# Calculated effective hole mass and band gap of crystals that contain oxygen

For 6 crystals that contain oxygen, the effective hole mass and band gap were calculated in SIESTA 5.4.2 at the WC level and are listed below. Structures used here had been relaxed beforehand with LDA. The column for mean atomic mass follows from each formula and is not an output of the calculations.

```
crystal         hole mass (mₑ)  mean atomic mass (u)  band gap (eV)
ScAlO3 (R-3)             1.978                    24          4.517
YAlO3 (R-3)              1.610                    33          4.787
ScTaO4 (P-4m2)           1.143                    48          2.467
LaYH6O6 (P-6)            0.965                    24          3.939
AlGaO3 (R3c)             1.484                    29          4.116
MgZn3O4 (P3m1)           0.684                    36          1.346
```

Effective hole mass ranges from 0.684 mₑ for MgZn3O4 up to 1.978 mₑ for ScAlO3. Where effective hole mass is larger, band gap is usually larger too. One exception: ScAlO3 has the larger effective hole mass (1.978 mₑ against 1.610 mₑ for YAlO3), yet its band gap (4.517 eV) is smaller than that of YAlO3 (4.787 eV). The 3 crystals that contain aluminium have a mean effective hole mass of 1.691 mₑ. The others average 0.931 mₑ.